The table lists the calculated maximum atomic spin moment and maximum gap near the Fermi level of 13 point defects in crystals that contain oxygen, obtained with WC in Quantum ESPRESSO. Structures had previously been relaxed with PBE.

```
crystal       crystal structure                                      defect  max. spin moment of an atom (μB)  max. gap near the Fermi level (eV)
BiFeO3                      R3c                  Pb-doped, cell of 30 atoms                               3.5                                 0.4
Ni2SiO4                  spinel                  Bi-doped, cell of 28 atoms                               1.6                                 0.5
LaCr2BO6                    R32         Cr-on-La antisite, cell of 40 atoms                               2.1                                 0.7
AlInCdO4                    R3m                Cd vacancy, cell of 27 atoms                               0.4                                 1.0
Li2TaNbO6                    R3                Ta vacancy, cell of 39 atoms                               0.8                                 2.1
Ba2SrHfTi2O9               P3m1           Sr interstitial, cell of 31 atoms                               0.0                                 2.4
LiScBi2O7                    C2                                     14.3% N                               0.9                                 2.5
HfSiO4                     Cmmm                Si vacancy, cell of 23 atoms                               0.5                                 2.6
MgHfAl2O6                  Imm2                  Bi-doped, cell of 40 atoms                               0.1                                 2.8
LuTaSi2O8                   I-4  Si vacancy (site 1 of 2), cell of 23 atoms                               0.6                                 3.0
ScAlMgO4                    R3m                Al vacancy, cell of 27 atoms                               0.4                                 3.8
SrCaW2O8                    I-4                  Ta-doped, cell of 24 atoms                               0.2                                 4.0
ZrO2                   P4_2/nmc                   Y-doped, cell of 24 atoms                               0.1                                 4.0
```

Maximum gap near the Fermi level and maximum atomic spin moment tend to move in opposite directions, a larger maximum gap near the Fermi level mostly going with a smaller maximum atomic spin moment. The tendency does not hold for the Al vacancy in ScAlMgO4 and the Sr interstitial in Ba2SrHfTi2O9: the maximum gap near the Fermi level of the Al vacancy in ScAlMgO4 is larger (3.8 eV against 2.4 eV), while its maximum atomic spin moment is larger (0.4 μB against 0.0 μB).